Below are 10 point defects in crystals that contain silicon with their maximum shift of a host atom, outward shift of the neighbours and gap between filled and empty levels. All values were calculated with PBE using the unnamed code.

```
crystal       crystal structure                                                                 defect  max. shift of a host atom (Å)  mean outward shift of neighbours (Å)  gap between filled and empty levels (eV)
SiGe5N8                      Pm                      Si-on-Ge antisite (site 1 of 5), cell of 42 atoms                            0.1                                  −0.1                                      2.27
Si3Sn                     P-4m2  Sn vacancy, +1.6% biaxial strain in the (001) plane, cell of 31 atoms                            0.6                                  −0.4                                      0.00
Si9Ge5                      R3m                             Ge vacancy (site 3 of 5), cell of 41 atoms                            0.5                                  −0.4                                      0.00
Si5GeN8                      Pm                              N vacancy (site 3 of 8), cell of 41 atoms                            0.2                                  −0.1                                      0.00
SiGe3                      R-3m                      Si-on-Ge antisite (site 1 of 3), cell of 72 atoms                            0.0                                   0.0                                      0.27
SiGe6Sn5                   P31m                             Ge vacancy (site 3 of 3), cell of 35 atoms                            0.6                                  −0.2                                      0.04
Si10GeC                      Cm                            Si vacancy (site 3 of 10), cell of 35 atoms                            0.7                                  −0.3                                      0.00
Si2GeO6                      C2                                    Ge-on-Si antisite, cell of 36 atoms                            0.2                                   0.1                                      4.31
Si7Sn                      Pmm2                                           Sn vacancy, cell of 31 atoms                            0.6                                  −0.4                                      0.00
ZrSi2Ge2SnN8                 Pm                      Zr-on-Si antisite (site 2 of 2), cell of 28 atoms                            0.4                                   0.2                                      1.73
```

The outward shift of the neighbours and the gap between filled and empty levels mostly move together, so a larger outward shift of the neighbours usually means a larger gap between filled and empty levels. Not every pair fits. The outward shift of the neighbours of the N vacancy in Si5GeN8 is larger than that of the Ge vacancy in SiGe6Sn5 (−0.1 Å against −0.2 Å), and still the gap between filled and empty levels of the N vacancy in Si5GeN8 is smaller (0.00 eV against 0.04 eV).